**Computed data for point defects in crystals that contain iodine: maximum atomic spin moment, defect formation energy and outward shift of the neighbours**

Listed below are the maximum atomic spin moment, defect formation energy and outward shift of the neighbours of 7 point defects in crystals that contain iodine. All values were calculated with rev-vdW-DF2 in VASP 6.6.1.

```json
[
  {"crystal": "BiSI", "crystal structure": "Pnma", "defect": "Bi vacancy, cell of 23 atoms", "max. spin moment of an atom (μB)": 0.2, "defect formation energy (eV)": 3.131, "mean outward shift of neighbours (Å)": -0.99},
  {"crystal": "Mg3ICl5", "crystal structure": "P31m", "defect": "Mg-on-Cl antisite (site 1 of 2), cell of 27 atoms", "max. spin moment of an atom (μB)": 0.1, "defect formation energy (eV)": 5.457, "mean outward shift of neighbours (Å)": -0.40},
  {"crystal": "Ge3I4Br2", "crystal structure": "P-3m1", "defect": "I vacancy (site 1 of 2), cell of 35 atoms", "max. spin moment of an atom (μB)": 0.1, "defect formation energy (eV)": 2.598, "mean outward shift of neighbours (Å)": -0.19},
  {"crystal": "FeI2", "crystal structure": "CdI2 type", "defect": "Fe vacancy, cell of 23 atoms", "max. spin moment of an atom (μB)": 3.4, "defect formation energy (eV)": -1.173, "mean outward shift of neighbours (Å)": 0.01},
  {"crystal": "NiIBr", "crystal structure": "R3m", "defect": "I-on-Br antisite, cell of 24 atoms", "max. spin moment of an atom (μB)": 1.2, "defect formation energy (eV)": 0.256, "mean outward shift of neighbours (Å)": 0.04},
  {"crystal": "SbSI", "crystal structure": "Pnma", "defect": "Sb-on-S antisite, cell of 24 atoms", "max. spin moment of an atom (μB)": 0.1, "defect formation energy (eV)": 1.782, "mean outward shift of neighbours (Å)": 0.08},
  {"crystal": "FeI3", "crystal structure": "P6_3/mcm", "defect": "Fe vacancy, cell of 23 atoms", "max. spin moment of an atom (μB)": 2.8, "defect formation energy (eV)": 0.729, "mean outward shift of neighbours (Å)": 0.13}
]
```

Crystals with a larger maximum atomic spin moment tend to have a lower defect formation energy. One exception is the Bi vacancy in BiSI, whose maximum atomic spin moment (0.2 μB) is larger than that of the Sb-on-S antisite in SbSI (0.1 μB) while its defect formation energy (3.131 eV) is higher than that of the Sb-on-S antisite in SbSI (1.782 eV).

Only neutral defects are treated, and atoms are exchanged with the pure elements.